For 13 crystals that contain sulfur, the table shows the density and volume per atom. These were obtained from PBE calculations in VASP 6.6.1. The mean atomic mass is not a result of the calculations. It follows from the formula.

<table>
<tr><th>crystal</th><th>structure</th><th>mean atomic mass (u)</th><th>density (g/cm³)</th><th>volume per atom (Å³)</th></tr>
<tr><td>Au2S</td><td>Pn-3m</td><td>142</td><td>9.372</td><td>25.2</td></tr>
<tr><td>La2Bi2S4OF</td><td>P-4m2</td><td>86</td><td>6.371</td><td>22.4</td></tr>
<tr><td>Be3Pd2S</td><td>P6/mmm</td><td>45</td><td>5.767</td><td>13.1</td></tr>
<tr><td>Sn2S</td><td>P4_2/nmc</td><td>90</td><td>5.248</td><td>28.4</td></tr>
<tr><td>CdGeS3</td><td>cubic perovskite</td><td>56</td><td>4.389</td><td>21.3</td></tr>
<tr><td>GaInSeS4</td><td>Imma</td><td>56</td><td>4.158</td><td>22.4</td></tr>
<tr><td>Ge4S</td><td>R-3m</td><td>65</td><td>4.140</td><td>25.9</td></tr>
<tr><td>ZnIn2S4</td><td>P-3m1</td><td>60</td><td>3.727</td><td>26.9</td></tr>
<tr><td>Mg3CdS4</td><td>P4/mmm</td><td>39</td><td>3.482</td><td>18.7</td></tr>
<tr><td>MgCd4S3</td><td>Cmmm</td><td>71</td><td>3.007</td><td>39.4</td></tr>
<tr><td>Sc2GaS</td><td>P6/mmm</td><td>48</td><td>2.956</td><td>26.9</td></tr>
<tr><td>ScSiS3</td><td>P4mm</td><td>34</td><td>2.663</td><td>21.1</td></tr>
<tr><td>Be3S5</td><td>I-4m2</td><td>23</td><td>2.237</td><td>17.4</td></tr>
</table>

The table shows a link between the two properties. A higher mean atomic mass mostly comes with a larger volume per atom. La2Bi2S4OF and Sc2GaS go against this tendency. The mean atomic mass of La2Bi2S4OF is higher, 86 u against 48 u. Yet its volume per atom is smaller, 22.4 Å³ against 26.9 Å³. The same holds for Au2S and MgCd4S3. The mean atomic mass of Au2S is 142 u, and that of MgCd4S3 is 71 u. So Au2S has the higher mean atomic mass. But the volume per atom of Au2S is smaller, with 25.2 Å³ against 39.4 Å³. The volume per atom of MgCd4S3 is 39.4 Å³, the largest in the table. The volume per atom of Be3Pd2S is 13.1 Å³, the smallest.

PBE usually gives volumes slightly larger than measured. Densities are therefore slightly too low.